## Sulfur-doped crystals that contain oxygen and their substitution energy, gap between filled and empty levels, distance to the site's neighbours and maximum atomic spin moment

The substitution energy, gap between filled and empty levels, distance to the site's neighbours and maximum atomic spin moment of 6 sulfur-doped crystals that contain oxygen were calculated with PBEsol in the unnamed code, and the results are collected in the following table.

```
crystal,crystal structure,defect,substitution energy (eV),gap between filled and empty levels (eV),mean distance to neighbours (Å),max. spin moment of an atom (μB)
GdTaO4,C2/c,"S-doped, cell of 24 atoms",4.1,2.86,2.389,6.9
Ac2BrClO2,P4mm,"S-doped, cell of 24 atoms",3.0,0.13,3.585,0.6
CaV2O5,Pmmn,"S-doped, cell of 32 atoms",3.1,0.03,2.097,0.9
Cs6Cl4O,R-3c,"S-doped, cell of 44 atoms",2.8,0.00,3.511,0.2
LiLa2FeO6,R-3,"S-doped, cell of 40 atoms",3.6,0.39,2.174,2.2
MgVO3,Cmcm,"S-doped, cell of 40 atoms",3.5,0.52,2.050,0.9
```

Maximum atomic spin moment and substitution energy are positively correlated in this set: crystals whose maximum atomic spin moment is larger mostly have a higher substitution energy. The highest substitution energy in the table belongs to S-doped GdTaO4 (4.1 eV), the lowest substitution energy to S-doped Cs6Cl4O (2.8 eV).